For 12 crystals that contain scandium, minimum optical phonon frequency, density and maximum zone-centre phonon frequency without LO shift were computed at the PET-OMAD-S level with UPET, as listed below. Mean atomic mass comes from the formula, not from the calculations.

```
crystal             min. optical phonon at Γ (cm⁻¹)  density (g/cm³)  max. phonon at Γ, no LO shift (cm⁻¹)  mean atomic mass (u)
ScNbTe2 (P-3m1)                                 130            7.324                                   231                 98.27
Sc3Ge2Cl (P-3m1)                                 87            4.313                                   271                 52.60
ScAuSe2 (P3m1)                                   63            6.627                                   285                 99.97
ScTi6W (P-6m2)                                   85            6.298                                   285                 64.50
CsKScAgCl6 (F-43m)                              −41            3.303                                   303                 53.75
ScRh3B (Pm-3m)                                  134            8.991                                   588                 72.90
ScGaO3 (R3c)                                    167            5.101                                   636                 32.54
ScRh6C2S2 (Pm)                                   19            8.650                                   703                 68.23
ScAlMgO4 (R3m)                                  138            3.531                                   706                 22.89
Sr2ScAsO6 (P4/mmm)                             −213            5.284                                   753                 39.11
Sc3B2N5 (I4/mmm)                               −672            3.806                                   910                 22.65
Sc2BN3 (C2/m)                                  −463            3.894                                   957                 23.79
```

Crystals with a higher mean atomic mass mostly have a lower maximum zone-centre phonon frequency without LO shift. The trend breaks for ScRh3B and Sc3Ge2Cl. Although the mean atomic mass of ScRh3B is higher, at 72.90 u against 52.60 u, its maximum zone-centre phonon frequency without LO shift of 588 cm⁻¹ is higher than the 271 cm⁻¹ of Sc3Ge2Cl. Averaged over the 3 crystals that contain boron, the maximum zone-centre phonon frequency without LO shift is 818 cm⁻¹. The remaining entries average 464 cm⁻¹. A negative frequency in this table is an imaginary frequency. It shows that the crystal is not stable in the structure used here.